Calculated values of maximum zone-centre phonon frequency without LO shift and minimum optical phonon frequency are given below for 7 crystals of space group Immm. All calculations were performed with SevenNet-l3i5 in SevenNet 0.13.0.

| crystal | max. phonon at Γ, no LO shift (cm⁻¹) | min. optical phonon at Γ (cm⁻¹) |
|---|---|---|
| CsO | 792.5 | 58 |
| Zr2NbO6 | 576.1 | 56 |
| ScSbTe3 | 194.2 | -55 |
| Sc2Al2InN5 | 707.0 | -174 |
| Sc3Ti2N3O4 | 831.7 | -303 |
| Sc3Zr2N3O4 | 845.8 | -314 |
| Sc3Hf2N3O4 | 859.0 | -315 |

The minimum optical phonon frequency is highest for CsO and lowest for Sc3Hf2N3O4, with values of 58 cm⁻¹ and -315 cm⁻¹ respectively. Where the maximum zone-centre phonon frequency without LO shift is higher, the minimum optical phonon frequency is usually lower. Not all crystals follow this pattern. For CsO, the maximum zone-centre phonon frequency without LO shift is 792.5 cm⁻¹ and thus higher than the 194.2 cm⁻¹ of ScSbTe3, while the minimum optical phonon frequency of CsO (58 cm⁻¹) is higher than that of ScSbTe3 (-55 cm⁻¹). The mean minimum optical phonon frequency is -276 cm⁻¹ for the 4 crystals that contain nitrogen and 20 cm⁻¹ for all others. In the phonon table, negative frequencies are used to denote imaginary modes. Their presence indicates that the structure is not stable in this form.